Data on crystals with the rock-salt structure that contain selenium: lattice parameter a and density of states near the Fermi level

The table below lists the lattice parameter a and density of states near the Fermi level of 6 crystals with the rock-salt structure that contain selenium, all calculated with PBEsol in VASP.

| crystal | a (Å) | DOS within 0.2 eV of the Fermi level (states/eV per atom) |
|---|---|---|
| CdSe | 5.636 | 0.33 |
| GaSe | 5.430 | 0.40 |
| CuSe | 5.052 | 0.49 |
| YSe | 5.691 | 0.49 |
| LaSe | 6.019 | 0.59 |
| ScSe | 5.402 | 0.59 |

The density of states near the Fermi level varies without a consistent direction in the series ScSe 0.59 states/eV per atom, YSe 0.49 states/eV per atom, LaSe 0.59 states/eV per atom. The values give no clear sign that the lattice parameter a depends on the density of states near the Fermi level here.